Mean nearest-neighbour distance and density of states near the Fermi level for a set of crystals that contain rhenium

The table below lists the mean nearest-neighbour distance and density of states near the Fermi level of 16 crystals that contain rhenium, as calculated with PBEsol in VASP.

\begin{tabular}{lrrr}
\hline
crystal & structure & mean nearest-neighbour distance (Å) & DOS within 0.2 eV of the Fermi level (states/eV per atom) \\
\hline
YTaZnRe & F-43m & 2.8467 & 0.73 \\
Re3Mo & Pmm2 & 2.7487 & 1.04 \\
Re3Mo & P6\_3/mmc & 2.7487 & 1.04 \\
Re2W & P-3m1 & 2.7464 & 0.88 \\
GaPt2Re & Heusler & 2.6926 & 1.15 \\
TaVRe & Imma & 2.6630 & 0.89 \\
ZnAlRe2 & P4/mmm & 2.6482 & 0.93 \\
AlRe2 & I4/mmm & 2.6258 & 0.45 \\
TiRe7 & P2/m & 2.6217 & 0.87 \\
GaRe3 & Cmcm & 2.6150 & 0.55 \\
V2RuRe & Heusler & 2.5883 & 0.93 \\
HfReSi & P-62m & 2.5632 & 0.26 \\
ReGe & P2\_13 & 2.4523 & 0.71 \\
ReSi & P2\_13 & 2.3981 & 0.65 \\
Be4GaRe & F-43m & 2.2715 & 0.54 \\
NiReS4 & P2/m & 2.2602 & 0.51 \\
\hline
\end{tabular}

A larger mean nearest-neighbour distance tends to go with a higher density of states near the Fermi level in this table. An exception is found in AlRe2 and ReGe: AlRe2 has the larger mean nearest-neighbour distance of the two (2.6258 Å against 2.4523 Å), yet its density of states near the Fermi level is lower than that of ReGe (0.45 states/eV per atom against 0.71 states/eV per atom). Another deviation is observed for YTaZnRe relative to ZnAlRe2. The mean nearest-neighbour distance of YTaZnRe is larger (2.8467 Å versus 2.6482 Å), whereas the density of states near the Fermi level of YTaZnRe, at 0.73 states/eV per atom, is lower than that of ZnAlRe2, at 0.93 states/eV per atom. AlRe2 (mean nearest-neighbour distance 2.6258 Å, density of states near the Fermi level 0.45 states/eV per atom) and TiRe7 (mean nearest-neighbour distance 2.6217 Å, density of states near the Fermi level 0.87 states/eV per atom) agree closely in the first property but not in the second.